Calculated formation energy, density and mean nearest-neighbour distance of crystals that contain germanium

Calculations with r2SCAN in the unnamed plane-wave code gave the formation energy, density and mean nearest-neighbour distance shown below for 7 crystals that contain germanium.

| crystal | structure | formation energy (eV/atom) | density (g/cm³) | mean nearest-neighbour distance (Å) |
|---|---|---|---|---|
| SiGe3SnPb2C | Amm2 | 0.47 | 6.6 | 2.36 |
| Si2GeSnC2 | Imm2 | 0.21 | 5.1 | 2.04 |
| GeBi2Te4 | I-4m2 | -0.06 | 7.1 | 3.05 |
| Ni4Si3Ge | Pm | -0.41 | 6.6 | 2.28 |
| ZrTiGe | P4/nmm | -0.49 | 6.3 | 2.65 |
| BeGeN2 | I-42d | -0.76 | 5.0 | 1.79 |
| Cs2HgGeCl6 | Amm2 | -1.48 | 4.0 | 2.77 |

Most crystals with a higher formation energy also show a higher density. Si2GeSnC2 departs from the tendency relative to Ni4Si3Ge: a higher formation energy (0.21 eV/atom against -0.41 eV/atom) with a lower density (5.1 g/cm³ against 6.6 g/cm³). For the 3 crystals that contain silicon, the mean formation energy is 0.09 eV/atom, compared with -0.70 eV/atom for the others.